Point defects in crystals that contain vanadium: defect formation energy and maximum shift of a host atom

Below are 11 point defects in crystals that contain vanadium with their defect formation energy and maximum shift of a host atom. Each value was calculated in SevenNet with SevenNet-0.

| crystal | crystal structure | defect | defect formation energy (eV) | max. shift of a host atom (Å) |
|---|---|---|---|---|
| VIr3 | I4/mmm | Ir vacancy (site 1 of 2), cell of 31 atoms | 2.20 | 0.042 |
| ZrV2 | cubic Laves | H interstitial, cell of 25 atoms | -0.85 | 0.107 |
| VCoSi | I-4m2 | V-on-Co antisite, −1% biaxial strain in the (001) plane, cell of 24 atoms | 1.86 | 0.091 |
| Nb2V2CN3 | Imm2 | N vacancy (next to 3 Nb and 3 V), cell of 31 atoms | 2.16 | 0.147 |
| TaV4Mo | F-43m | Ta vacancy, cell of 23 atoms | 4.21 | 0.080 |
| VPtSi | half-Heusler | Si vacancy, cell of 23 atoms | 2.44 | 0.022 |
| Ta2VC3 | I4/mmm | Ta vacancy, cell of 29 atoms | 3.64 | 0.122 |
| VPt3 | Cu3Au type | V vacancy, cell of 31 atoms | 0.27 | 0.013 |
| V4GeS8 | F-43m | S vacancy (4-fold site), cell of 25 atoms | 1.50 | 0.218 |
| Ta3V | P2/m | Ta vacancy (14-fold site), −0.8% biaxial strain in the (001) plane, cell of 31 atoms | 2.10 | 0.269 |
| V3S4 | P6_3/m | S vacancy (6-fold site), cell of 27 atoms | 2.68 | 0.066 |

The maximum shift of a host atom does not follow the defect formation energy in any clear way in these data. The Ir vacancy in VIr3 and the N vacancy in Nb2V2CN3 are close in defect formation energy, with 2.20 eV and 2.16 eV. Still, their values of maximum shift of a host atom are far apart, 0.042 Å and 0.147 Å.

For the 3 crystals that contain tantalum, the maximum shift of a host atom averages 0.157 Å. For the remaining crystals it averages 0.088 Å. The maximum shift of a host atom is largest for the Ta vacancy in Ta3V and smallest for the V vacancy in VPt3. The values are 0.269 Å and 0.013 Å.